# A table of band gap and effective hole mass for crystals that contain scandium

We begin with a table of 11 crystals that contain scandium and their band gap and effective hole mass. The values come from calculations with GLLB-SC, carried out in GPAW 26.7.0. These calculations start from structures that had been relaxed with r2SCAN, not with the method used for the values themselves. The mean atomic mass follows from the formula alone, so it is not among the calculated results.

| crystal | mean atomic mass (u) | band gap (eV) | hole mass (mₑ) |
|---|---|---|---|
| ScAlN2 (Pca2_1) | 25.0 | 3.568 | 0.808 |
| Sc3AlN4 (C2/m) | 27.2 | 1.653 | 0.482 |
| Y2Sc3Al3N8 (Cm) | 31.6 | 2.420 | 0.851 |
| YScIn2N4 (Cm) | 52.4 | 2.203 | 0.688 |
| ScTlSe2 (R-3m) | 101.8 | 1.502 | 0.279 |
| ScTaO4 (I-4m2) | 48.3 | 5.236 | 2.168 |
| Sc2Al3BN6 (Cm) | 22.1 | 4.963 | 1.835 |
| YScInN3 (I4mm) | 48.5 | 2.274 | 0.560 |
| YScInN3 (C2/m) | 48.5 | 2.777 | 0.693 |
| YSc2N3 (C2/m) | 36.8 | 1.337 | 0.439 |
| KScHf2O6 (Amm2) | 53.7 | 6.384 | 2.113 |

The band gap ranges from 1.337 eV for YSc2N3 to 6.384 eV for KScHf2O6. There is a tendency in the table for the effective hole mass to be larger where the band gap is larger.

The tendency is not without exceptions. Compare ScAlN2 with Y2Sc3Al3N8: the band gap of ScAlN2, 3.568 eV, is larger than the 2.420 eV of Y2Sc3Al3N8, and yet the effective hole mass of ScAlN2, 0.808 mₑ, is smaller than that of Y2Sc3Al3N8, 0.851 mₑ. Among the crystals, 8 contain nitrogen. Their mean band gap is 2.649 eV, against 4.374 eV for the other crystals.